# Density of states near the Fermi level and maximum atomic spin moment calculated for point defects in crystals that contain oxygen

The following table reports calculated density of states near the Fermi level and maximum atomic spin moment for 9 point defects in crystals that contain oxygen, obtained with r2SCAN in VASP. Prior to these calculations, the crystal structures were relaxed with PBEsol.

```
crystal    crystal structure                      defect  DOS within 0.4 eV of the Fermi level (states/eV per atom)  max. spin moment of an atom (μB)
Fe3O4                  Fd-3m  Ni-doped, cell of 28 atoms                                                      0.556                               4.1
Ba2NbFeO6             P4/mmm                     8.33% N                                                      0.099                               3.8
NdBi2BrO4             P4/mmm  Pb-doped, cell of 32 atoms                                                      0.436                               2.5
CrO2                  rutile                    12.5% Fe                                                      0.264                               2.2
Sr2TiReO6              Fm-3m  La-doped, cell of 40 atoms                                                      0.162                               2.1
VClO                       –               25% Se, sheet                                                      0.361                               1.8
NbV3O8                  Pmm2                     12.5% N                                                      0.281                               0.9
NiAg2O2                 R-3m                       25% N                                                      0.258                               0.7
Al2CuO4               spinel   F-doped, cell of 28 atoms                                                      0.303                               0.6
```

The maximum atomic spin moment does not follow the density of states near the Fermi level in any clear way across the table. Values of the maximum atomic spin moment span the interval between 0.6 μB, found for F-doped Al2CuO4, and 4.1 μB, found for Ni-doped Fe3O4.